**Computed ionisation energy, electron affinity and minimum direct gap of films with (100) faces**

Here we gather the calculated ionisation energy, electron affinity and minimum direct gap of 15 films with (100) faces. Every value was obtained with PBEsol using VASP 6.6.1.

| crystal | crystal structure | film | ionisation energy (eV) | electron affinity (eV) | minimum direct gap (eV) |
|---|---|---|---|---|---|
| CaPbH4(100) | Pmn2_1 | 5.4 Å | 3.42 | 2.55 | 1.04 |
| Cs2S3(100) | Cmc2_1 | 11.4 Å | 4.29 | 2.80 | 1.48 |
| Ba2ZrS4(100) | I4/mmm | 12.3 Å | 4.51 | 3.70 | 1.01 |
| GaIn4Sb5(100) | Imm2 | 4.6 Å | 4.82 | 3.80 | 1.19 |
| K2PtH4(100) | I4/mmm | 5.7 Å | 4.82 | 1.79 | 3.08 |
| Ga5SbAs4(100) | Imm2 | 8.1 Å | 4.87 | 4.00 | 0.86 |
| HgGeSe2(100) | Pmn2_1 | 9.8 Å | 5.24 | 5.00 | 0.55 |
| AlB2N3(100) | I-4m2 | 8.1 Å | 5.39 | 3.95 | 1.44 |
| BaPbO3(100) | I4/mcm | 6.0 Å | 5.54 | 4.64 | 0.90 |
| ZnSiN2(100) | Pna2_1 | 7.9 Å | 5.65 | 3.57 | 2.08 |
| Al3AsP2(100) | Imm2 | 3.9 Å | 5.90 | 3.81 | 2.24 |
| Zn2AgBO4(100) | I-42m | 9.5 Å | 6.46 | 5.76 | 0.70 |
| GeSnO4(100) | Pmn2_1 | 4.6 Å | 6.78 | 6.61 | 0.18 |
| GaInO3(100) | C2/m | 6.3 Å | 6.81 | 4.86 | 2.00 |
| TiO2(100) | P2_1/c | 4.7 Å | 7.66 | 5.27 | 2.57 |

On the whole, the ionisation energy and the electron affinity rise together: where the ionisation energy is higher, the electron affinity is mostly larger too, with some exceptions. Compare ZnSiN2(100) with Ga5SbAs4(100): ZnSiN2(100) has the higher ionisation energy, 5.65 eV against 4.87 eV, while its electron affinity of 3.57 eV is smaller than the 4.00 eV of Ga5SbAs4(100). Among the crystals in the table, 5 contain oxygen. Their mean electron affinity is 5.43 eV, whereas the mean for the others is 3.50 eV.